The table below lists the electron affinity, band gap and ionisation energy of 13 films with (110) faces, as I calculated them with LDA in SIESTA 5.4.2. Before the calculations, the crystal structures had been relaxed with PBEsol.

\begin{tabular}{lrrrrr}
\hline
crystal & crystal structure & film & electron affinity (eV) & band gap (eV) & ionisation energy (eV) \\
\hline
MgF2(110) & rutile & 13.1 Å & 3.416 & 5.709 & 9.126 \\
SiO2(110) & C222\_1 & 8.7 Å & 3.332 & 5.236 & 8.568 \\
HfSiO4(110) & I4\_1/amd & 7.0 Å & 3.938 & 4.148 & 8.086 \\
C(110) & diamond & 6.3 Å, H-capped & 0.594 & 3.050 & 3.644 \\
Mg3ClF5(110) & – & 10 Å, Cl at the surface & 4.055 & 2.470 & 6.524 \\
In2AsP(110) & I-42d & 4.2 Å & 3.681 & 1.640 & 5.321 \\
Pb2SeS(110) & P4/mmm & 12.0 Å & 3.708 & 0.951 & 4.659 \\
Cs2Ga2Br3Cl3(110) & Fmm2 & 15.0 Å & 4.639 & 0.941 & 5.580 \\
Mg3BrF5(110) & – & 10 Å, Br at the surface & 4.120 & 0.859 & 4.978 \\
HfTiSe4(110) & I4\_1/amd & 12.5 Å & 5.339 & 0.718 & 6.057 \\
GaSb(110) & zinc blende & 8.6 Å & 4.078 & 0.542 & 4.621 \\
InSb(110) & zinc blende & 13.8 Å & 4.104 & 0.505 & 4.609 \\
GaAlN2(110) & P4/mmm & 6.2 Å & 4.334 & 0.293 & 4.627 \\
\hline
\end{tabular}

Crystals with a higher ionisation energy mostly have a larger band gap as well. I note HfTiSe4(110) and C(110) as one departure from the rule. The ionisation energy of HfTiSe4(110) (6.057 eV) is higher than that of C(110) (3.644 eV), and still its band gap, 0.718 eV, is smaller than 3.050 eV. The ionisation energy ranges from 3.644 eV for C(110) to 9.126 eV for MgF2(110).